For each of 11 films that contain titanium, the workflow calculated the density of states near the Fermi level and work function with r2SCAN, using VASP. The results are collected in the following table. These calculations start from structures relaxed in a preceding step with PBE.

| crystal | crystal structure | film | DOS within 0.2 eV of the Fermi level (states/eV per atom) | work function (eV) |
|---|---|---|---|---|
| Hf2TiCN2(010) | Imm2 | 9.0 Å | 0.3 | 2.7 |
| ZrTiCrN3(010) | Imm2 | 8.8 Å | 0.3 | 2.9 |
| TiVO4(010) | Cmmm | 13.2 Å | 0.3 | 5.9 |
| Ti6CN5(010) | C2/m | 9.0 Å | 0.4 | 3.0 |
| HfTiSi2Ge2(100) | C2 | 6.6 Å | 0.5 | 4.2 |
| ZrTiN2(110) | P4/mmm | 4.4 Å | 0.6 | 2.4 |
| TiTaAl4(010) | Amm2 | 5.9 Å | 0.6 | 4.3 |
| TiH2(111) | fluorite | 23.0 Å | 0.6 | 4.1 |
| TiGe2(001) | Fddd | 11.0 Å | 0.7 | 4.2 |
| TiCu(100) | P4/nmm | 6.2 Å | 1.0 | 3.6 |
| Ti2N(001) | rutile | 4.6 Å | 1.0 | 3.4 |

Looking at the work function column, TiVO4(010) stands at the top with 5.9 eV, whereas ZrTiN2(110), at 2.4 eV, has the smallest work function of the table. The values for density of states near the Fermi level and work function appear unrelated in this table.